**Maximum shift of a host atom, defect formation energy, maximum atomic spin moment and outward shift of the neighbours calculated for point defects in crystals that contain potassium**

Using GPAW with PBE, we computed the maximum shift of a host atom, defect formation energy, maximum atomic spin moment and outward shift of the neighbours of 9 point defects in crystals that contain potassium, and the table reports the results.

```
crystal   crystal structure                                      defect  max. shift of a host atom (Å)  defect formation energy (eV)  max. spin moment of an atom (μB)  mean outward shift of neighbours (Å)
CsKTeCl6              F-43m                Cs vacancy, cell of 35 atoms                           0.04                          4.72                             0.031                                   0.0
CsK3Cl4               Pm-3m  Cl vacancy (next to 6 K), cell of 31 atoms                           0.08                          4.44                             0.006                                   0.1
KBiF6                  Ia-3                 K vacancy, cell of 31 atoms                           0.12                          7.81                             0.058                                   0.1
KInS2                  R-3m                 K vacancy, cell of 27 atoms                           0.12                          3.04                             0.048                                   0.0
KNaCl2                 R-3m                 K vacancy, cell of 27 atoms                           0.14                          4.96                             0.057                                   0.1
KNa2AuO2               Pnnm                 K vacancy, cell of 23 atoms                           0.16                          2.50                             0.099                                   0.1
RbKH2                  R-3m                Rb vacancy, cell of 27 atoms                           0.24                          2.71                             0.029                                   0.2
K2TiF6                P-3m1                 K vacancy, cell of 26 atoms                           0.26                          6.82                             0.069                                   0.1
K2CaC2O6               R-3m                 C vacancy, cell of 32 atoms                           0.72                          7.82                             0.516                                   0.0
```

As a rule, though not without exceptions, the crystals with the larger maximum atomic spin moments also show the larger maximum shifts of a host atom. Compared with the Rb vacancy in RbKH2, the K vacancy in KBiF6 has a larger maximum atomic spin moment (0.058 μB versus 0.029 μB) but a maximum shift of a host atom that is smaller (0.12 Å versus 0.24 Å), contrary to the general tendency. The values of the maximum atomic spin moment span a range between the Cl vacancy in CsK3Cl4, at 0.006 μB, and the C vacancy in K2CaC2O6, at 0.516 μB.

Each defect is neutral, and its energy is defined for atoms exchanged with the pure elements.